The table lists the density and mean nearest-neighbour distance of 9 crystals of space group Cmmm that contain ruthenium, calculated with PBEsol in VASP 6.6.1. Unlike the other columns, the mean atomic mass follows directly from the formula.

| crystal | density (g/cm³) | mean atomic mass (u) | mean nearest-neighbour distance (Å) |
|---|---|---|---|
| Al3Pt2Ru | 11.50 | 95.4 | 2.602 |
| Al4RuOs | 8.05 | 66.5 | 2.593 |
| V5Ru | 7.63 | 59.3 | 2.543 |
| Al4NiIr2Ru | 10.47 | 81.5 | 2.541 |
| Al6NiCu2Ru3 | 6.99 | 54.2 | 2.538 |
| CoRu | 10.76 | 80.0 | 2.508 |
| Co2NiRuSi8 | 5.28 | 41.9 | 2.312 |
| La3Al2RuO9 | 7.10 | 47.7 | 2.035 |
| Ta2NbRuO8 | 8.30 | 57.0 | 2.002 |

- Co2NiRuSi8 shows the lowest density, 5.28 g/cm³, and Al3Pt2Ru the highest, 11.50 g/cm³.
- The table shows a tendency for the density to increase with the mean atomic mass.
- Compare Al4RuOs with Ta2NbRuO8: Al4RuOs has the higher mean atomic mass (66.5 u versus 57.0 u) but the lower density (8.05 g/cm³ versus 8.30 g/cm³).
- Al4RuOs has heavier atoms than Ta2NbRuO8, yet it is less dense. The reason is the larger volume per atom of Al4RuOs, 13.733 Å³ compared with 11.403 Å³, and density is mass per volume.

Whether every one of these crystals can be made remains open, since calculations of this kind do not show it. Some exist only on paper.